# Calculated minimum direct gap, electron affinity and ionisation energy for films with (11-20) faces

Here we look at 12 films with (11-20) faces. For each one, the table gives the minimum direct gap, electron affinity and ionisation energy, calculated with PBEsol+D3(BJ) using SIESTA 5.4.2. These calculations did not relax the structures themselves. The structures had already been relaxed with PBE.

\begin{tabular}{lrrrrr}
\hline
crystal & crystal structure & film & minimum direct gap (eV) & electron affinity (eV) & ionisation energy (eV) \\
\hline
Mg2SeS(11-20) & R3m & 6.2 Å & 2.8 & 3.1 & 5.837 \\
ZnS(11-20) & R3m & 9.6 Å & 2.7 & 3.3 & 6.032 \\
MgZn3Se2S2(11-20) & P3m1 & 8.0 Å & 2.5 & 3.5 & 6.066 \\
LiAlO2(11-20) & R-3m & 4.2 Å & 2.5 & 2.8 & 5.323 \\
MgZn3O4(11-20) & P3m1 & 6.6 Å & 1.9 & 4.0 & 5.904 \\
Al3Ga2Sb4As(11-20) & R3m & 4.3 Å & 1.5 & 3.6 & 5.004 \\
ZnSiN2(11-20) & R3m & 4.6 Å & 1.4 & 4.6 & 5.556 \\
AlInAs2(11-20) & R3m & 8.4 Å & 1.3 & 3.9 & 5.123 \\
CdHgTeSe(11-20) & P3m1 & 9.1 Å & 1.3 & 4.1 & 5.372 \\
GaInAsP(11-20) & R3m & 12.4 Å & 1.0 & 4.0 & 4.995 \\
Zn3GeO4(11-20) & R3m & 6.8 Å & 0.9 & 4.4 & 5.264 \\
GaInP2(11-20) & R3m & 6.1 Å & 0.7 & 4.7 & 5.226 \\
\hline
\end{tabular}

The ionisation energy and the minimum direct gap tend to go together here. In most cases, a crystal whose ionisation energy is higher also has a minimum direct gap that is larger, although there can be exceptions. We can see an exception when we compare Zn3GeO4(11-20) with Al3Ga2Sb4As(11-20). Zn3GeO4(11-20) has the higher ionisation energy (5.264 eV against 5.004 eV), and yet its minimum direct gap of 0.9 eV is smaller than the 1.5 eV of Al3Ga2Sb4As(11-20).